Crystals that contain potassium compared by volume per atom and band gap

The table below lists the volume per atom and band gap of 8 crystals that contain potassium, as calculated with WC in GPAW.

| crystal | volume per atom (Å³) | band gap (eV) |
|---|---|---|
| K2SnCl6 (Fm-3m) | 27.774 | 2.40 |
| KZnBi (P4/nmm) | 30.044 | 0.00 |
| KPH2SeO3 (Cm) | 14.991 | 3.87 |
| K3NaTeSeO6 (P3) | 17.709 | 3.89 |
| K3Sb (Fm-3m) | 36.891 | 0.86 |
| K2Na2Br2O (I4/mmm) | 27.772 | 1.22 |
| K2Hg2BiSb (P-6m2) | 35.246 | 0.00 |
| KCaBi (P4/nmm) | 39.933 | 0.97 |

The 3 crystals that contain oxygen have a mean band gap of 2.99 eV, compared with 0.85 eV for the remainder. The band gap and the volume per atom move in opposite directions in most cases, though not in every pair of crystals. KCaBi departs from this trend. Its band gap is larger than that of KZnBi (0.97 eV against 0.00 eV), yet its volume per atom is larger (39.933 Å³ against 30.044 Å³). As a rule, WC gives band gaps that are smaller than measured.